For 15 scandium-doped crystals I ran PBEsol calculations in the unnamed plane-wave code. The table shows the resulting change in volume per atom and maximum atomic spin moment.

```
crystal	crystal structure	defect	change in volume (%)	max. spin moment of an atom (μB)
ZrHfO4	I-4m2	Sc-doped, cell of 30 atoms	-0.01	0.086
Sr3V2O8	R-3m	Sc-doped, cell of 52 atoms	-1.24	0.104
MgO2	Pa-3	Sc-doped, cell of 48 atoms	1.25	0.119
CaWO4	I4_1/a	Sc-doped, cell of 48 atoms	-2.76	0.162
CaMoO4	I4_1/a	Sc-doped, cell of 48 atoms	-2.74	0.180
Zr2HfGeO8	Pm	Sc-doped, cell of 24 atoms	-0.96	0.232
LiTaO3	R3c	Sc-doped, cell of 70 atoms	0.70	0.356
TaCo2	cubic Laves	Sc-doped, cell of 24 atoms	0.58	0.394
CaAl2O4	P2_1/m	Sc-doped, cell of 28 atoms	-1.29	0.493
SrHfO3	I4/mcm	Sc-doped, cell of 30 atoms	-1.95	0.542
Nb2O5	C2/c	Sc-doped, cell of 28 atoms	2.08	0.644
Mg2VO4	spinel	Sc-doped, cell of 28 atoms	2.31	0.686
WO3	P4/ncc	Sc-doped, cell of 32 atoms	4.87	0.748
ZrTiF6	Fm-3m	Sc-doped, cell of 32 atoms	-1.77	1.131
LiLa2FeO6	R-3	Sc-doped, cell of 40 atoms	-0.10	2.214
```

As far as I can tell, the maximum atomic spin moment doesn't follow the change in volume per atom here, in either direction. The maximum atomic spin moment ranges from 0.086 μB for Sc-doped ZrHfO4 up to 2.214 μB for Sc-doped LiLa2FeO6.